Hydrogen interstitials in crystals that contain arsenic: defect formation energy and maximum shift of a host atom

For 8 hydrogen interstitials in crystals that contain arsenic, the defect formation energy and maximum shift of a host atom below were calculated with SevenNet-0 in SevenNet.

```
crystal      crystal structure                            defect  defect formation energy (eV)  max. shift of a host atom (Å)
Al2SbAs                  P-4m2  H interstitial, cell of 33 atoms                         0.633                          0.466
Ga3BAs4                  P-43m  H interstitial, cell of 33 atoms                         0.410                          0.554
Cd3As2                P4_2/nmc  H interstitial, cell of 41 atoms                         0.335                          0.710
YAs                  rock salt  H interstitial, cell of 33 atoms                         0.277                          0.074
Na3As                 P6_3/mmc  H interstitial, cell of 25 atoms                         0.086                          0.653
Sr4Au3PtAs4           P6_3/mmc  H interstitial, cell of 25 atoms                        -0.017                          0.130
ScAlGa4As6                  Cm  H interstitial, cell of 37 atoms                        -0.047                          0.315
Ga2AsN                     R3m  H interstitial, cell of 29 atoms                        -0.755                          0.921
```

No clear link between defect formation energy and maximum shift of a host atom appears in these data.